## Calculated net spin moment per atom and Fermi velocity, crystals that contain manganese

Here we collect net spin moment per atom and Fermi velocity of 8 crystals that contain manganese, each value calculated with r2SCAN+rVV10 using VASP. Before these calculations, another method, PBE, relaxes the crystal structures.

| crystal | structure | net moment per atom (μB) | mean Fermi velocity (×10⁵ m/s) |
|---|---|---|---|
| MnCuSb | half-Heusler | 1.565 | 6.4 |
| MnNiSb | half-Heusler | 1.352 | 7.6 |
| MnFeNiPt | Pmmm | 2.027 | 4.7 |
| MnFe | CsCl type | 1.529 | 3.5 |
| LiMnO2 | R3m | 1.000 | 1.5 |
| MnPtSb | half-Heusler | 1.386 | 8.1 |
| Mn2CoSn | F-43m | 2.243 | 5.7 |
| MnSb | NiAs type | 1.751 | 6.1 |

Comparing the net spin moment per atom with the Fermi velocity across the table reveals no clear pattern. Among these crystals, Mn2CoSn shows the largest net spin moment per atom (2.243 μB), while LiMnO2 shows the smallest (1.000 μB).